# The effective hole mass, band gap and effective electron mass of crystals of space group P6_3mc

Below are calculated values for 7 crystals of space group P6_3mc. The table gives the effective hole mass, band gap and effective electron mass, computed with PBE in CP2K 2026.2. The crystal structures were relaxed beforehand with another method, PBEsol. The calculations do not give the mean atomic mass. It is derived from the formula of each crystal.

```json
[
  {"crystal": "Al5C3N", "hole mass (mₑ)": 0.9, "mean atomic mass (u)": 21, "band gap (eV)": 0.9, "electron mass (mₑ)": 0.3},
  {"crystal": "ZnS", "hole mass (mₑ)": 0.4, "mean atomic mass (u)": 49, "band gap (eV)": 2.2, "electron mass (mₑ)": 0.2},
  {"crystal": "HfSiC2", "hole mass (mₑ)": 1.2, "mean atomic mass (u)": 58, "band gap (eV)": 1.1, "electron mass (mₑ)": 0.5},
  {"crystal": "TaGaC2", "hole mass (mₑ)": 0.9, "mean atomic mass (u)": 69, "band gap (eV)": 0.6, "electron mass (mₑ)": 0.4},
  {"crystal": "CdS", "hole mass (mₑ)": 0.3, "mean atomic mass (u)": 72, "band gap (eV)": 1.2, "electron mass (mₑ)": 0.1},
  {"crystal": "CdSe", "hole mass (mₑ)": 0.2, "mean atomic mass (u)": 96, "band gap (eV)": 0.6, "electron mass (mₑ)": 0.1},
  {"crystal": "CdTe", "hole mass (mₑ)": 0.2, "mean atomic mass (u)": 120, "band gap (eV)": 0.8, "electron mass (mₑ)": 0.1}
]
```

The 3 crystals that contain carbon have a mean effective hole mass of 1.0 mₑ. The others have a mean of 0.3 mₑ. In general, a larger effective electron mass goes with a larger effective hole mass.